Values of maximum atomic spin moment and Fermi velocity for a set of crystals that contain titanium

We calculated the maximum atomic spin moment and Fermi velocity of 6 crystals that contain titanium with PBE, using Elk. The table collects the results. Do not count the mean atomic mass among the results. You can work it out from the formula.

```
crystal,max. spin moment of an atom (μB),mean atomic mass (u),mean Fermi velocity (×10⁵ m/s)
TiSi2 (fluorite),0.22,34.68,3.68
TiCo (CsCl type),0.92,53.40,3.39
TiAlCoPt (Pmmm),0.89,82.22,3.14
TiCu (CsCl type),0.57,55.71,2.83
TiIn (WC type),0.33,81.34,2.71
TiIn (CsCl type),0.27,81.34,2.36
```

In this table, knowing the mean atomic mass of a crystal tells you little about its maximum atomic spin moment. The two are not clearly linked. Start with the extremes. TiCo has the largest maximum atomic spin moment in the table, at 0.92 μB. TiSi2 has the smallest, at 0.22 μB. The mean atomic mass of TiAlCoPt is 82.22 u. That of TiIn (WC type) is 81.34 u, almost the same. The maximum atomic spin moment values are 0.89 μB and 0.33 μB. These differ clearly.